**Results for crystals that contain tellurium: effective electron mass and band gap**

I used VASP 6.6.1 with optPBE-vdW to calculate the effective electron mass and band gap for 15 crystals that contain tellurium. The table gives the values I obtained.

```
crystal,structure,electron mass (mₑ),band gap (eV)
Si2TeS3,Cm,0.95,1.786
MgBe4CdTe6,P3,0.64,2.155
Si2Te3S,Cm,0.57,0.629
SiTeS,Ima2,0.55,0.991
Sc2TeSe2,R3m,0.54,0.502
Al2Si2TeS,P2/m,0.38,1.200
ScGe2SbTe5,P3m1,0.24,0.457
Ga3InTe2S4,Cm,0.23,1.756
GaIn3Te2S4,Cm,0.22,1.488
In2TeS2,I4_1md,0.22,1.425
NaAlTe2,I-42d,0.21,2.145
Mg3Be2CdTe6,Cm,0.17,2.041
Mg4BeCdTe6,Cm,0.16,2.078
NaZn2AlTe4,I-42m,0.12,1.095
Zn2AlAgTe4,I-42m,0.08,0.876
```

I also checked whether the effective electron mass depends on the band gap, but the values in the table show no clear link. Of all the crystals in the table, Si2TeS3 has the largest effective electron mass (0.95 mₑ) and Zn2AlAgTe4 the smallest (0.08 mₑ).

I found that MgBe4CdTe6 and NaAlTe2 are very close in band gap, with 2.155 eV and 2.145 eV, while the effective electron mass is 0.64 mₑ for the first and 0.21 mₑ for the second. The mean effective electron mass is 0.61 mₑ among the 4 crystals that contain silicon and 0.26 mₑ among those that do not.